For 7 point defects in crystals that contain oxygen I calculated the distance to the site's neighbours, maximum gap near the Fermi level and substitution energy with LDA, using SIESTA, and collected the results in the table below.

```
crystal    crystal structure                                                             defect  mean distance to neighbours (Å)  max. gap near the Fermi level (eV)  substitution energy (eV)
MgWO4                   P2/c                                         Se-doped, cell of 24 atoms                             2.30                               1.805                      5.99
Sr2HfSnO6               I4/m                                         Pb-doped, cell of 40 atoms                             2.13                               2.789                      3.12
HfSnO4                Pmn2_1                                         Bi-doped, cell of 24 atoms                             2.21                               1.696                      2.87
SnO2                    Cmmm  Bi-doped, +1% biaxial strain in the (110) plane, cell of 24 atoms                             2.19                               0.625                      2.73
Bi2BrClO2               P4mm                                         Cd-doped, cell of 24 atoms                             2.29                               2.369                      2.14
TiSnO4                  Cmmm                                         Zr-doped, cell of 24 atoms                             2.07                               1.694                     -0.91
GeSn3O8                 Immm                                         Ta-doped, cell of 24 atoms                             1.98                               0.770                     -4.06
```

As a rough rule, crystals with a larger distance to the site's neighbours here also tend to have a higher substitution energy, though not in every case. For Cd-doped Bi2BrClO2 and Pb-doped Sr2HfSnO6, the distance to the site's neighbours is 2.29 Å and 2.13 Å, and the substitution energy is 2.14 eV and 3.12 eV. Here the crystal with the larger distance to the site's neighbours has the lower substitution energy, against the tendency. The highest substitution energy in the table belongs to Se-doped MgWO4 (5.99 eV). The lowest belongs to Ta-doped GeSn3O8 (-4.06 eV). All defects here are neutral. Their energies refer to atoms exchanged with the pure elements.